Below are the longitudinal speed of sound and elastic constant C44 of 14 crystals of space group P3m1. All values were calculated with PET-OMat-S in UPET.

| crystal | longitudinal speed of sound (km/s) | C44 (GPa) |
|---|---|---|
| CoCu4O5 | 5.293 | 13.8 |
| Cd4Hg2SeS5 | 3.593 | 14.5 |
| Mg3Zn2CdSe6 | 4.147 | 15.4 |
| ZnCd3SeS3 | 4.086 | 16.7 |
| AlInSbN | 4.156 | 17.2 |
| BeCd2SeS2 | 4.365 | 19.5 |
| CuAg | 3.951 | 26.5 |
| InCuAuSb | 3.349 | 32.2 |
| NbMoN | 6.242 | 51.8 |
| AlNiCu | 5.531 | 55.0 |
| Ni5Pt3Si4 | 4.609 | 58.1 |
| Cr2W2PN3 | 6.399 | 157.0 |
| TiVCrN3 | 8.458 | 161.2 |
| Hf2VCN2 | 6.326 | 169.9 |

For longitudinal speed of sound, the extremes were TiVCrN3 at 8.458 km/s and InCuAuSb at 3.349 km/s. Crystals with a higher longitudinal speed of sound mostly had a higher elastic constant C44 as well. CoCu4O5 and InCuAuSb went against this. CoCu4O5 had the higher longitudinal speed of sound, 5.293 km/s against 3.349 km/s, but its elastic constant C44, 13.8 GPa, was lower than the 32.2 GPa of InCuAuSb. The longitudinal speed of sound of NbMoN (6.242 km/s) was close to that of Hf2VCN2 (6.326 km/s), yet their elastic constant C44 differed clearly, 51.8 GPa against 169.9 GPa.